## Survey of crystals that contain silicon with respect to mean nearest-neighbour distance and density

Calculations with MACE-MPA-0 in MACE 0.3.16 were carried out for 13 crystals that contain silicon. The table gives the resulting mean nearest-neighbour distance and density. Unlike the other columns, the mean atomic mass is derived from the formula alone and was not calculated.

```
crystal	mean atomic mass (u)	mean nearest-neighbour distance (Å)	density (g/cm³)
Si9Ge (I-4)	32.54	2.3720	2.61
BeSiCO (I2_12_12_1)	16.28	1.7936	2.89
Si12SnC3 (P3m1)	30.74	2.1158	2.98
CoCu2SiS4 (I-42m)	42.79	2.2169	4.01
Mo2Si3C5 (P3m1)	33.62	1.9159	4.89
Ge2SiN4 (I-42d)	32.77	1.7882	4.91
HfTi7Si8 (Pm)	46.14	2.4726	5.09
Co4PtSi10 (C2/m)	47.44	2.3197	5.81
CoSi (Pnma)	43.51	2.2862	6.24
VMn2Si (Heusler)	47.23	2.4611	6.83
Nb3Si (P4_2/n)	76.70	2.5991	7.45
Hf2SiSnO8 (Cmmm)	52.65	1.9280	7.68
Re3Si (Pm-3n)	146.68	2.4907	17.20
```

There is a general tendency for the mean nearest-neighbour distance to be larger in crystals with a higher mean atomic mass. One departure from the trend concerns Hf2SiSnO8 and Si9Ge. With a mean atomic mass of 52.65 u, Hf2SiSnO8 lies above Si9Ge at 32.54 u, but its mean nearest-neighbour distance, 1.9280 Å, is smaller than that of Si9Ge, 2.3720 Å. With a mean atomic mass of 32.54 u, Si9Ge is close to Ge2SiN4 (32.77 u). Their mean nearest-neighbour distances, however, are clearly different: 2.3720 Å for Si9Ge and 1.7882 Å for Ge2SiN4.